### Calculated densities of states near the Fermi level for crystals that contain silicon

The values in this table were calculated, not taken from elsewhere: densities of states near the Fermi level for 14 crystals that contain silicon, from WC runs in Elk. The crystal structures had been relaxed with PBE before these calculations. The mean atomic mass did not need a calculation and simply followed from the chemical formula.

| crystal | mean atomic mass (u) | DOS within 0.2 eV of the Fermi level (states/eV per atom) |
|---|---|---|
| TiSi2 (fluorite) | 34.68 | 1.135 |
| RuSi2 (fluorite) | 52.41 | 0.772 |
| Hf2VWSi4 (Pmmm) | 88.01 | 0.713 |
| Ti3VSi4 (Pmmm) | 38.36 | 0.649 |
| TiSi (Cmmm) | 37.98 | 0.593 |
| Co3PtSi4 (R3) | 60.53 | 0.440 |
| LiPdSi2 (Cmcm) | 42.38 | 0.415 |
| LiNiSi2 (Cmcm) | 30.45 | 0.397 |
| TiSi2 (Fddd) | 34.68 | 0.373 |
| NiSi (P2_13) | 43.39 | 0.343 |
| Co2NiPtSi4 (Pm) | 60.50 | 0.274 |
| TiNbSi4 (F222) | 42.19 | 0.263 |
| TiTaSi4 (F222) | 56.86 | 0.262 |
| WSi2 (I4/mmm) | 80.00 | 0.090 |

TiSi2 (fluorite) had the highest density of states near the Fermi level in the table (1.135 states/eV per atom), and WSi2 had the lowest density of states near the Fermi level (0.090 states/eV per atom). There was no clear trend between the density of states near the Fermi level and the mean atomic mass in this set.